Sulfur vacancies in crystals that contain sulfur: defect formation energy and gap between filled and empty levels

For 7 sulfur vacancies in crystals that contain sulfur I calculated the defect formation energy and gap between filled and empty levels with PBE, running the calculations in Quantum ESPRESSO. The table lists the results.

| crystal | crystal structure | defect | defect formation energy (eV) | gap between filled and empty levels (eV) |
|---|---|---|---|---|
| Mg4ZnS5 | C2/m | S vacancy (next to 5 Mg and 1 Zn), cell of 29 atoms | 3.1 | 1.8 |
| Al4SiGeS10 | Pmn2_1 | S vacancy (site 5 of 8), cell of 31 atoms | 2.9 | 1.6 |
| Mg4Te3S | P-4m2 | S vacancy, +0.75% biaxial strain in the (001) plane, cell of 31 atoms | 4.2 | 1.2 |
| Cd5SeS4 | R3m | S vacancy (site 1 of 4), cell of 29 atoms | 2.6 | 1.0 |
| Cd2HgSeS2 | P3m1 | S vacancy (next to 4 Cd), cell of 23 atoms | 2.6 | 0.5 |
| Tl2SnAs2S6 | P-3 | S vacancy, cell of 32 atoms | 1.2 | 0.5 |
| Mn2AsPS6 | – | S vacancy (next to 1 P), sheet, cell of 29 atoms | 0.6 | 0.0 |

In this table the S vacancy in Mg4ZnS5 reaches the largest gap between filled and empty levels, 1.8 eV, while the S vacancy in Mn2AsPS6 has the smallest gap between filled and empty levels, 0.0 eV. On the whole, a larger gap between filled and empty levels goes with a higher defect formation energy in this table. Against this tendency, the defect formation energy of the S vacancy in Mg4ZnS5 (3.1 eV) is lower than that of the S vacancy in Mg4Te3S (4.2 eV), although the S vacancy in Mg4ZnS5 has a larger gap between filled and empty levels (1.8 eV against 1.2 eV). For the defects, the charge is zero and the reference for exchanged atoms is the pure elements.